### Calculated effective hole mass and minimum direct gap for crystals of four elements

This table holds calculated effective hole mass and minimum direct gap for 6 crystals of four elements. The method was PBEsol+D3, and the program was GPAW. The structures used here had been relaxed with r2SCAN+D3(BJ). The mean atomic masses are fixed by the formulas and were not calculated.

```
crystal            mean atomic mass (u)  hole mass (mₑ)  minimum direct gap (eV)
Ga7InSe7S (P3m1)                     74             0.3                    0.810
BiSbTeSe2 (R3m)                     123             0.3                    0.512
AlB5P3N3 (Amm2)                      18             0.2                    0.477
GaB5P3N3 (Amm2)                      22             0.2                    0.469
Ga4In4Se7S (P3m1)                    83             0.4                    0.468
InB5P3N3 (Amm2)                      25             0.1                    0.368
```

As a rule, though not in every case, the crystals with a larger effective hole mass also have a higher mean atomic mass. AlB5P3N3 and InB5P3N3 go against this tendency. The effective hole mass of AlB5P3N3 is 0.2 mₑ and that of InB5P3N3 is 0.1 mₑ, but the mean atomic mass of AlB5P3N3, 18 u, is lower than that of InB5P3N3, 25 u. Effective hole mass ranges from 0.1 mₑ for InB5P3N3 to 0.4 mₑ for Ga4In4Se7S.